Calculated lattice parameter a and longitudinal speed of sound are given below for 13 crystals of the NiAs type. All values were obtained with PBEsol using the unnamed plane-wave code.

| crystal | a (Å) | longitudinal speed of sound (km/s) |
|---|---|---|
| TaN | 2.9431 | 6.58 |
| SiC | 2.8523 | 11.18 |
| ZrSi | 3.6984 | 6.00 |
| SiPb | 3.8864 | 3.19 |
| ZrN | 3.1635 | 8.00 |
| HfN | 3.1276 | 6.08 |
| AlN | 2.8360 | 11.18 |
| ScS | 3.5461 | 7.36 |
| TiAl | 2.8607 | 6.69 |
| PtPb | 4.3021 | 3.25 |
| AlRu | 2.8547 | 6.73 |
| AlAg | 2.9245 | 4.60 |
| NiTe | 3.9731 | 4.41 |

The lattice parameter a ranges from 2.8360 Å for AlN to 4.3021 Å for PtPb. On the whole, the lattice parameter a tends to be smaller where the longitudinal speed of sound is higher. ScS and AlAg run against this trend. The longitudinal speed of sound of ScS is higher (7.36 km/s versus 4.60 km/s), while its lattice parameter a is larger (3.5461 Å versus 2.9245 Å). Crystals that contain aluminium, of which there are 4, have a mean lattice parameter a of 2.8690 Å. The rest average 3.4992 Å.